### Table of volume per atom, density and density of states at the Fermi level for crystals of two elements

We calculated the volume per atom, density and density of states at the Fermi level of 15 crystals of two elements with PBEsol as implemented in GPAW, and the values are collected in the table.

```
crystal    structure  volume per atom (Å³)  density (g/cm³)  DOS at the Fermi level (states/eV per atom)
CuW3           Fm-3m                 14.84             17.2                                         1.15
TaN        NiAs type                 10.62             15.2                                         0.28
WC2           P6_222                  8.71             13.2                                         0.32
HfSi            Pnma                 16.78             10.2                                         0.20
MnCo2      CdI2 type                 10.09              9.5                                         1.55
MnPd       CsCl type                 14.51              9.2                                         0.59
TaSi2           Fddd                 14.43              9.1                                         0.31
PdSi            Pnma                 14.60              7.7                                         0.23
InSb       NiAs type                 27.47              7.2                                         0.51
TiCu         WC type                 13.82              6.7                                         1.11
PdSi     zinc blende                 19.55              5.7                                         0.44
BaGa2         P6/mmm                 28.19              5.4                                         0.78
CoSi        P6_3/mmc                 14.53              5.0                                         0.85
PO2         fluorite                  8.76              4.0                                         0.36
ScP        rock salt                 18.10              3.5                                         0.13
```

- In this set of crystals, the density of states at the Fermi level varied without any apparent dependence on the volume per atom.
- The highest density of states at the Fermi level in the set belonged to MnCo2, at 1.55 states/eV per atom, while ScP had the lowest density of states at the Fermi level, at 0.13 states/eV per atom.
- Although the volume per atom of CuW3 (14.84 Å³) was close to that of PdSi (Pnma) (14.60 Å³), the density of states at the Fermi level differed markedly, at 1.15 states/eV per atom against 0.23 states/eV per atom.